A table of computed band gap and effective electron mass for crystals that contain germanium

This table gives computed band gap and effective electron mass for 6 crystals that contain germanium. The calculations used r2SCAN as implemented in VASP 6.6.1. We used structures relaxed previously with PBEsol. We list the mean atomic mass for reference. It derives from the formula, not from the calculations.

```
crystal           mean atomic mass (u)  band gap (eV)  electron mass (mₑ)
HfSiGe2O8 (P3m1)                 39.99          3.983                 0.5
HfSiGeSnO8 (C2)                  43.83          3.976                 0.7
GeSn3O8 (C2/m)                   46.40          1.574                 0.2
HfGeO4 (I4_1md)                  52.52          2.648                 0.4
Hf3GeO8 (Pmm2)                   61.34          2.625                 0.5
Ge3PbSe4 (Cm)                    92.62          0.354                 0.2
```

The band gap spans from 0.354 eV for Ge3PbSe4 to 3.983 eV for HfSiGe2O8. Crystals with a larger band gap tend to have a lower mean atomic mass. The trend is not strict. HfGeO4 and GeSn3O8 run against this trend. HfGeO4 has the larger band gap (2.648 eV against 1.574 eV). Yet its mean atomic mass is higher (52.52 u against 46.40 u).